Worked example: electron affinity and band gap of sheets that contain zirconium

Here we look at 10 sheets that contain zirconium. Their electron affinity and band gap were calculated with HSE06, using VASP 6.6.1, and are collected in the table. A relaxation with PBE preceded these calculations and provided the crystal structures.

| crystal | electron affinity (eV) | band gap (eV) |
|---|---|---|
| Zr3SnS8 | 6.3 | 0.89 |
| ZrSn3S8 | 5.7 | 1.63 |
| Zr3TiS8 | 5.3 | 1.54 |
| Zr2PtSnS8 | 5.3 | 1.74 |
| ZrHfTeSeS2 | 5.0 | 0.67 |
| Zr3HfS8 | 5.0 | 2.01 |
| Zr2Se3S | 5.0 | 1.25 |
| ZrHfSe2S2 | 5.0 | 1.42 |
| ZrSe2 | 4.9 | 1.20 |
| ZrHf2SeS5 | 4.9 | 1.79 |

Comparing the band gap and the electron affinity column, we find no clear trend between them.